# Notes on band gaps in crystals of space group I4/mcm

Calculated band gaps for 6 crystals of space group I4/mcm (PBE, FLEUR). Structures were relaxed beforehand with PBEsol. Unlike the other columns, the mean atomic mass follows from the formula alone.

| crystal | mean atomic mass (u) | band gap (eV) |
|---|---|---|
| ScAlO3 | 23.99 | 2.773 |
| YAlO3 | 32.78 | 3.713 |
| LaAlO3 | 42.78 | 3.593 |
| Zr2Al | 69.81 | 0.000 |
| GaInTe2 | 109.94 | 0.000 |
| AlPt3 | 153.06 | 0.000 |

Most crystals with a larger band gap have a lower mean atomic mass, but the trend is not strict. The trend fails for YAlO3 and ScAlO3. Although the band gap of YAlO3 is larger (3.713 eV, against 2.773 eV), its mean atomic mass is higher, at 32.78 u against 23.99 u. The band gap shows no steady trend as one element is swapped for the next down its group (ScAlO3 2.773 eV, YAlO3 3.713 eV, LaAlO3 3.593 eV).